We calculated the ionisation energy and minimum direct gap of 13 films with (11-20) faces that contain arsenic. The method was HSE06, and the program was VASP 6.6.1. The results fill the table below. The crystal structures were relaxed beforehand with a different method, PBE.

| crystal | crystal structure | film | ionisation energy (eV) | minimum direct gap (eV) |
|---|---|---|---|---|
| Al5B5As8P2(11-20) | – | 9 Å, P at the surface | 5.40 | 1.526 |
| Al3GaAs3P(11-20) | R3m | 10.0 Å | 5.78 | 1.916 |
| Ga2SbAs(11-20) | P3m1 | 6.3 Å | 5.42 | 1.604 |
| PbAs2O6(11-20) | P-31m | 5.0 Å | 7.98 | 4.950 |
| Al4AsP3(11-20) | R3m | 7.9 Å | 6.12 | 2.280 |
| AlAs(11-20) | wurtzite | 4.0 Å | 6.19 | 2.856 |
| In3As2P(11-20) | P3m1 | 8.6 Å | 5.42 | 1.562 |
| Mg2AsI(11-20) | R3m | 8.8 Å | 5.54 | 2.084 |
| Al4SbAsP2(11-20) | R3m | 4.1 Å | 6.11 | 2.645 |
| In2AsP(11-20) | R3m | 4.3 Å | 5.66 | 2.364 |
| Al2BAs3(11-20) | P3m1 | 7.7 Å | 5.61 | 1.609 |
| Al2InSb2As(11-20) | P3m1 | 8.7 Å | 5.28 | 1.809 |
| AlBAs2(11-20) | R3m | 7.4 Å | 5.54 | 1.715 |

The ionisation energy ranges from 5.28 eV for Al2InSb2As(11-20) up to 7.98 eV for PbAs2O6(11-20). The minimum direct gap and the ionisation energy tend to rise together. Where the minimum direct gap is larger, the ionisation energy is usually higher too. Al2InSb2As(11-20) and Ga2SbAs(11-20) go against the trend. The minimum direct gap is 1.809 eV for Al2InSb2As(11-20) and 1.604 eV for Ga2SbAs(11-20). But the ionisation energy is 5.28 eV for Al2InSb2As(11-20) and 5.42 eV for Ga2SbAs(11-20), so it is lower for Al2InSb2As(11-20).